### Maximum gap near the Fermi level and defect formation energy calculated for zirconium vacancies in crystals that contain sulfur

Using VASP 6.6.1, the maximum gap near the Fermi level and defect formation energy were calculated at the r2SCAN+D3(BJ) level for 6 zirconium vacancies in crystals that contain sulfur, and the values are summarised in the following table.

```
crystal,crystal structure,defect,max. gap near the Fermi level (eV),defect formation energy (eV)
Zr2HfSe3S3,P3m1,"Zr vacancy (site 1 of 2), cell of 35 atoms",0.8,7.021
Zr2HfS6,P-3m1,"Zr vacancy, cell of 35 atoms",1.4,7.832
Zr2Sn2SeS7,P3m1,"Zr vacancy (site 2 of 2), cell of 47 atoms",1.1,7.396
Zr2Hf3Se7S3,P3m1,"Zr vacancy (site 1 of 2), cell of 59 atoms",0.6,6.424
ZrTiSeS3,P3m1,"Zr vacancy, cell of 23 atoms",0.5,7.322
ZrTiSe2S2,P3m1,"Zr vacancy, cell of 23 atoms",0.5,6.949
```

In general, the defect formation energy tends to be higher where the maximum gap near the Fermi level is larger. This tendency is not without exceptions. The Zr vacancy in Zr2Hf3Se7S3 has a larger maximum gap near the Fermi level than the Zr vacancy in ZrTiSeS3 (0.6 eV against 0.5 eV), yet its defect formation energy is lower (6.424 eV against 7.322 eV). The energies given are for neutral defects, with the pure elements serving as the source and sink of atoms.